In the table below are the densities of states near the Fermi level of 9 crystals of space group Pmn2_1. These values were not taken from elsewhere but calculated by us with AM05 in SIESTA. Structural relaxation had already been carried out with PBEsol before these values were calculated. The mean atomic mass depends only on the formula, so it is not an outcome of the calculations.

```
crystal,DOS within 0.2 eV of the Fermi level (states/eV per atom),mean atomic mass (u)
HfNiSiGe,0.32,84
AgAuPdSn,0.40,132
HfTiN,0.45,80
NiPtSi2,0.26,77
NiPdSi2,0.25,55
HfPtGe2,0.36,130
PdPtGe2,0.25,112
ScTaB2,0.51,62
InNi2Sb,0.38,88
```

The mean atomic mass and the density of states near the Fermi level do not appear to be connected in any clear way for these crystals. On average, the density of states near the Fermi level is 0.28 states/eV per atom among the 3 crystals that contain silicon, compared with 0.39 states/eV per atom among the rest of the table.